## Computed mean nearest-neighbour distances for crystals of space group Pm that contain arsenic

The table holds 10 crystals of space group Pm that contain arsenic. It lists their mean nearest-neighbour distances. VASP was used to compute these with PBE. The mean atomic mass is not a calculated result. It follows from the formula.

| crystal | mean atomic mass (u) | mean nearest-neighbour distance (Å) |
|---|---|---|
| In8Sb3As5 | 104 | 2.7144 |
| Ga2In2Sb3As | 101 | 2.6799 |
| TaNbMo2As4 | 96 | 2.5548 |
| GaInSbAs | 95 | 2.6206 |
| In6SbAs4P | 95 | 2.6615 |
| Ga3In3SbAs2P3 | 77 | 2.5047 |
| AlGa2InAs4 | 73 | 2.5073 |
| Al2Ga7InAs10 | 70 | 2.4889 |
| Ga5As2P2N | 57 | 2.2519 |
| Al2Ga2AsPN2 | 41 | 2.0616 |

Crystals with a higher mean atomic mass mostly have a larger mean nearest-neighbour distance as well. This is a tendency, not a strict rule. TaNbMo2As4 and In6SbAs4P go against this tendency. TaNbMo2As4 has the higher mean atomic mass, 96 u against 95 u. Yet its mean nearest-neighbour distance is smaller, 2.5548 Å against 2.6615 Å. In8Sb3As5 has the largest mean nearest-neighbour distance in the table, at 2.7144 Å. Al2Ga2AsPN2 has the smallest, at 2.0616 Å.